**Comparison of crystals that contain tin by calculated bulk modulus, transverse speed of sound and volume per atom**

For 14 crystals that contain tin, the bulk modulus, transverse speed of sound and volume per atom were calculated with rigid-ion Morse using LAMMPS 22 Jul 2025, and the results are given in the table.

| crystal | bulk modulus (GPa) | transverse speed of sound (km/s) | volume per atom (Å³) |
|---|---|---|---|
| Ba4TiSnO8 (C2/m) | 101.3 | 2.7 | 15.83 |
| SiGeSn2O8 (P-4m2) | 95.1 | 2.8 | 23.59 |
| Ba2SrCaSn4O12 (I4/mmm) | 155.1 | 3.2 | 13.62 |
| SiGeSn2O8 (I-4m2) | 208.0 | 3.6 | 11.22 |
| Ba2SrSn3O9 (P-3m1) | 154.2 | 3.7 | 13.85 |
| Ba4ZrTiSn2O12 (I4/mmm) | 161.3 | 3.7 | 13.88 |
| Mg2SiSnO6 (Cc) | 126.4 | 3.7 | 11.01 |
| SnO2 (Pbca) | 189.3 | 3.8 | 12.43 |
| SnO2 (rutile) | 213.6 | 4.1 | 11.97 |
| SiGe2SnO8 (P2) | 203.3 | 4.2 | 9.82 |
| GeSn3O8 (R-3) | 243.8 | 4.2 | 10.53 |
| GeSn3O8 (Cmmm) | 229.2 | 4.3 | 11.28 |
| Zr3SnO8 (R-3) | 270.4 | 4.8 | 11.52 |
| SiGe2SnO8 (P-1) | 270.0 | 4.9 | 9.73 |

In most cases, the bulk modulus is higher where the transverse speed of sound is higher. The tendency does not hold for Ba2SrSn3O9 and SiGeSn2O8 (I-4m2). With a transverse speed of sound of 3.7 km/s, Ba2SrSn3O9 exceeds SiGeSn2O8 (I-4m2) (3.6 km/s), but its bulk modulus, 154.2 GPa, is lower than that of SiGeSn2O8 (I-4m2), 208.0 GPa. A further exception is given by Mg2SiSnO6 and Ba2SrCaSn4O12: Mg2SiSnO6 has the higher transverse speed of sound (3.7 km/s against 3.2 km/s), yet its bulk modulus of 126.4 GPa is lower than that of Ba2SrCaSn4O12 (155.1 GPa). The bulk modulus is highest for Zr3SnO8 (270.4 GPa) and lowest for SiGeSn2O8 (P-4m2) (95.1 GPa). The 4 crystals that contain barium have a mean bulk modulus of 143.0 GPa, compared with 204.9 GPa for the remaining crystals.